**Films with (111) faces: mean nearest-neighbour distance and surface energy**

This table collects the calculated mean nearest-neighbour distance and surface energy of 9 films with (111) faces. All values come from SevenNet-l3i5 calculations carried out in SevenNet 0.13.0.

```
crystal,crystal structure,film,mean nearest-neighbour distance (Å),surface energy (J/m²)
Rh(111),fcc,11.1 Å,2.708,1.58
NbCo3(111),Cu3Au type,6.2 Å,2.557,1.79
Cu(111),fcc,6.2 Å,2.541,1.31
Co(111),fcc,10.2 Å,2.471,2.00
Ni3Pt(111),Cu3Au type,4.2 Å,2.463,1.58
Sc6In2O(111),Fm-3m,15.4 Å,2.427,0.90
NiSi2(111),fluorite,6.2 Å,2.324,1.13
CoSi2(111),fluorite,18.4 Å,2.308,1.33
Cu2O(111),Pn-3m,7.3 Å,1.844,0.81
```

The largest mean nearest-neighbour distance in the table belongs to Rh(111), at 2.708 Å, and the smallest to Cu2O(111), at 1.844 Å. There is a general tendency for a higher surface energy to be accompanied by a larger mean nearest-neighbour distance. The tendency does not hold for Co(111) and Rh(111). Here the crystal with the higher surface energy, Co(111) (2.00 J/m² against 1.58 J/m²), has the smaller mean nearest-neighbour distance (2.471 Å against 2.708 Å).